### Distance to the site's neighbours and change in volume per atom of point defects in crystals that contain selenium

Here are the distance to the site's neighbours and change in volume per atom for 9 point defects in crystals that contain selenium. All values were calculated with SevenNet-l3i5+D3(BJ), using SevenNet.

| crystal | crystal structure | defect | mean distance to neighbours (Å) | change in volume (%) |
|---|---|---|---|---|
| SiSe2 | Ibam | 6.25% Cl | 2.26 | 2.289 |
| In2SeS | P6_3mc | P-doped, cell of 32 atoms | 2.53 | 0.545 |
| Ga2In2TeSe3 | P3m1 | 16.7% P | 2.54 | −1.367 |
| FeSe2 | Pnnm | I-doped, cell of 24 atoms | 2.54 | 2.483 |
| ZnSe | wurtzite | Sb-doped, +0.75% biaxial strain in the (0001) plane, cell of 36 atoms | 2.54 | 0.739 |
| BaGa4Se7 | Pc | Sb-doped, cell of 24 atoms | 2.60 | 1.873 |
| WMoSe4 | P-6m2 | Sb-doped, cell of 24 atoms | 2.71 | 1.752 |
| Ti2Sn3Se5S5 | P3m1 | 11.1% Sb | 2.71 | −0.145 |
| MoSe2 | P6_3/mmc | 25% Ca | 2.90 | 6.913 |

Comparing the distance to the site's neighbours with the change in volume per atom, there is no clear relation between them for this set of crystals. The distance to the site's neighbours ranges from 2.26 Å for SiSe2 with 6.25% Cl to 2.90 Å for MoSe2 with 25% Ca.